## Data on films with (0001) faces: ionisation energy, electron affinity and band gap

The table below gives the ionisation energy, electron affinity and band gap of 8 films with (0001) faces, calculated with HSE03 in VASP. The geometries were taken from an earlier relaxation with PBEsol.

```
crystal          crystal structure                    film  ionisation energy (eV)  electron affinity (eV)  band gap (eV)
Si3N4(0001)                 P6_3/m                   7.3 Å                    6.47                    3.49           2.98
Te(0001)                    P3_121                  11.9 Å                    5.35                    4.96           0.38
MgTi2GeO6(0001)                  –  9 Å, Ge at the surface                    6.69                    3.37           3.32
Sc2O3(0001)                      –   7 Å, O at the surface                    9.37                    3.01           6.36
MgTi2SnO6(0001)                  –  9 Å, Sn at the surface                    6.36                    2.59           3.77
SrMgTi2O6(0001)                  –  9 Å, Sr at the surface                    3.99                    0.83           3.15
MgTiO3(0001)                   R-3                  18.5 Å                    6.87                    1.88           4.99
YbMg2Sb2(0001)               P-3m1                  14.8 Å                    4.09                    2.56           1.53
```

The largest band gap in the table belongs to Sc2O3(0001), at 6.36 eV, and the smallest to Te(0001), at 0.38 eV. Crystals with a larger band gap tend to have a higher ionisation energy as well. One departure from the tendency involves SrMgTi2O6(0001) and Te(0001). Although SrMgTi2O6(0001) has the larger band gap of the two, at 3.15 eV against 0.38 eV, its ionisation energy of 3.99 eV is lower than the 5.35 eV of Te(0001).